I calculated the change in volume per atom, maximum gap near the Fermi level and distance to the site's neighbours of 9 point defects in crystals that contain gallium with r2SCAN, using the unnamed plane-wave code, and collected the results in the table below.

| crystal | crystal structure | defect | change in volume (%) | max. gap near the Fermi level (eV) | mean distance to neighbours (Å) |
|---|---|---|---|---|---|
| Ga2Ag2TeSe3 | Fmm2 | Zn-doped, cell of 32 atoms | −0.503 | 0.21 | 2.50 |
| GaN | rock salt | 6.25% Co | −1.027 | 1.04 | 2.06 |
| GaAlN2 | P3m1 | O-doped, cell of 48 atoms | 0.850 | 2.86 | 1.97 |
| GaP | zinc blende | As-doped, cell of 32 atoms | 1.451 | 0.69 | 2.52 |
| GaInAsP | Cm | Hg-doped, cell of 36 atoms | −0.279 | 0.65 | 2.54 |
| GaAgO2 | Pna2_1 | S-doped, cell of 32 atoms | 2.791 | 0.38 | 2.26 |
| Ga2BP3 | Cc | Se-doped, cell of 36 atoms | 0.713 | 1.29 | 2.17 |
| Al2GaInO6 | R3 | Mo-doped, cell of 40 atoms | 2.872 | 2.46 | 2.10 |
| AlGa2N3 | P3m1 | Sn-doped, cell of 48 atoms | 2.032 | 2.49 | 2.08 |

The maximum gap near the Fermi level is largest for O-doped GaAlN2, at 2.86 eV, and smallest for Zn-doped Ga2Ag2TeSe3, at 0.21 eV. I see a tendency for crystals with a larger distance to the site's neighbours to have a smaller maximum gap near the Fermi level, with some exceptions. As-doped GaP has a larger distance to the site's neighbours than S-doped GaAgO2 (2.52 Å against 2.26 Å), yet its maximum gap near the Fermi level is larger (0.69 eV against 0.38 eV). Of the crystals in the table, 3 contain aluminium. Their mean maximum gap near the Fermi level is 2.60 eV, while the others average 0.71 eV. With distance to the site's neighbours values of 2.06 Å and 2.08 Å, GaN with 6.25% Co and Sn-doped AlGa2N3 are almost alike in this respect. Their maximum gap near the Fermi level values, 1.04 eV and 2.49 eV, are not.